This table holds calculated work function and density of states near the Fermi level of 13 films that contain titanium. Method: optB88-vdW, program: CP2K 2026.2. Atomic positions and cells were first relaxed with r2SCAN.

```json
[
  {"crystal": "HfTiCN(110)", "crystal structure": "P4/mmm", "film": "6.6 Å", "work function (eV)": 3.32, "DOS within 0.2 eV of the Fermi level (states/eV per atom)": 0.313},
  {"crystal": "TiNbN2(001)", "crystal structure": "I4_1/amd", "film": "10.7 Å", "work function (eV)": 3.43, "DOS within 0.2 eV of the Fermi level (states/eV per atom)": 0.461},
  {"crystal": "ZrTiN2(010)", "crystal structure": "C2/m", "film": "6.2 Å", "work function (eV)": 3.44, "DOS within 0.2 eV of the Fermi level (states/eV per atom)": 0.530},
  {"crystal": "ZrHfTiN3(11-20)", "crystal structure": "P3m1", "film": "4.7 Å", "work function (eV)": 3.52, "DOS within 0.2 eV of the Fermi level (states/eV per atom)": 0.618},
  {"crystal": "TiMoN(110)", "crystal structure": "I4_1md", "film": "5.9 Å", "work function (eV)": 3.76, "DOS within 0.2 eV of the Fermi level (states/eV per atom)": 0.986},
  {"crystal": "TiTaCN(11-20)", "crystal structure": "R3m", "film": "6.1 Å", "work function (eV)": 4.09, "DOS within 0.2 eV of the Fermi level (states/eV per atom)": 0.460},
  {"crystal": "TiNbC2(110)", "crystal structure": "P4/mmm", "film": "8.8 Å", "work function (eV)": 4.24, "DOS within 0.2 eV of the Fermi level (states/eV per atom)": 0.260},
  {"crystal": "TiPdGe(10-10)", "crystal structure": "P-62m", "film": "7.6 Å", "work function (eV)": 4.38, "DOS within 0.2 eV of the Fermi level (states/eV per atom)": 0.814},
  {"crystal": "Hf3Ti2C5(010)", "crystal structure": "Immm", "film": "9.0 Å", "work function (eV)": 4.39, "DOS within 0.2 eV of the Fermi level (states/eV per atom)": 0.167},
  {"crystal": "TiTa2Si2(100)", "crystal structure": "P4/mbm", "film": "13.2 Å", "work function (eV)": 4.49, "DOS within 0.2 eV of the Fermi level (states/eV per atom)": 0.618},
  {"crystal": "TiRu2Si(110)", "crystal structure": "Heusler", "film": "10.5 Å", "work function (eV)": 4.60, "DOS within 0.2 eV of the Fermi level (states/eV per atom)": 0.420},
  {"crystal": "TiSi2(110)", "crystal structure": "Fddd", "film": "6.2 Å", "work function (eV)": 5.08, "DOS within 0.2 eV of the Fermi level (states/eV per atom)": 0.483},
  {"crystal": "TiPt3(111)", "crystal structure": "Cu3Au type", "film": "6.8 Å", "work function (eV)": 5.39, "DOS within 0.2 eV of the Fermi level (states/eV per atom)": 0.707}
]
```

In this table the work function and the density of states near the Fermi level show no clear relation. Among the 4 crystals that contain carbon, the mean density of states near the Fermi level is 0.300 states/eV per atom. Among the others it is 0.626 states/eV per atom.